**Computed minimum direct gap, mean nearest-neighbour distance and elastic constant C12 for crystals of two elements**

Below are 12 crystals of two elements, each with its minimum direct gap, mean nearest-neighbour distance and elastic constant C12 as calculated with r2SCAN+D3(BJ) in VASP 6.6.1.

```
crystal          minimum direct gap (eV)  mean nearest-neighbour distance (Å)  C12 (GPa)
HO (P4_12_12)                      5.125                               0.9978      16.51
WS2 (R3m)                          1.976                               2.4051      60.54
Cu2O (Pn-3m)                       0.801                               1.8353     125.69
HgCl (I4/mmm)                      3.334                               2.4579      21.81
LiBr (wurtzite)                    5.719                               2.5079      18.96
AlAs (Pa-3)                        0.822                               2.4031      43.95
HSe (P4_12_12)                     2.991                               1.4838       9.09
CdTe (wurtzite)                    1.253                               2.8244      35.30
HgBr (I4/mmm)                      2.867                               2.5886      19.21
HgI (I4/mmm)                       2.187                               2.6966      14.92
PCl3 (P6_3)                        4.410                               2.0556       4.68
Ag2O (Pn-3m)                       0.263                               2.0474      87.67
```

Of all entries, Cu2O reaches the highest elastic constant C12 (125.69 GPa), while PCl3 shows the lowest (4.68 GPa). In general, the minimum direct gap falls as the elastic constant C12 rises, although not in every case. HgCl departs from this tendency: its elastic constant C12 is higher than that of HgI (21.81 GPa against 14.92 GPa), yet its minimum direct gap is larger (3.334 eV against 2.187 eV). LiBr and HSe also depart from the tendency: LiBr has the higher elastic constant C12 (18.96 GPa against 9.09 GPa), yet its minimum direct gap is larger (5.719 eV against 2.991 eV). For the 3 crystals that contain oxygen, the mean elastic constant C12 comes to 76.62 GPa. The remaining crystals average 25.38 GPa.